# Calculated elastic constant C11, Poisson's ratio, longitudinal speed of sound and shear modulus for crystals that contain indium

The table lists elastic constant C11, Poisson's ratio, longitudinal speed of sound and shear modulus for 11 crystals that contain indium. All values were calculated with PBEsol in VASP.

| crystal | C11 (GPa) | Poisson's ratio | longitudinal speed of sound (km/s) | shear modulus (GPa) |
|---|---|---|---|---|
| Sc5InN6 (P4/mmm) | 418 | 0.2118 | 8.9 | 147 |
| Al2Ga3InN6 (P-4m2) | 344 | 0.2761 | 7.5 | 96 |
| LuInO3 (R-3c) | 256 | 0.3314 | 5.0 | 52 |
| GaInN2 (P3m1) | 248 | 0.2989 | 6.1 | 71 |
| Al3InNi4 (Im-3m) | 204 | 0.3214 | 6.0 | 66 |
| InAuSn (half-Heusler) | 100 | 0.3951 | 3.1 | 17 |
| AlIn2Sb2P (I-4m2) | 94 | 0.2861 | 4.2 | 26 |
| K2NaInF6 (Fm-3m) | 89 | 0.2738 | 4.6 | 23 |
| GaIn2Sb3 (I-4m2) | 78 | 0.2859 | 3.6 | 23 |
| CsInS2 (R-3m) | 73 | 0.2965 | 3.9 | 22 |
| InBiTe2 (R-3m) | 71 | 0.2492 | 3.0 | 23 |

Of all the crystals here, Sc5InN6 has the highest elastic constant C11. Its value is 418 GPa. The lowest elastic constant C11 is that of InBiTe2, 71 GPa. In most cases, the elastic constant C11 is higher when the longitudinal speed of sound is higher. This is a tendency, not a law. One exception is K2NaInF6 compared with InAuSn. The longitudinal speed of sound of K2NaInF6 is higher (4.6 km/s against 3.1 km/s). Its elastic constant C11, 89 GPa, is still lower than the 100 GPa of InAuSn. Split the table in two. The 3 crystals that contain nitrogen average 337 GPa in elastic constant C11, the others 121 GPa.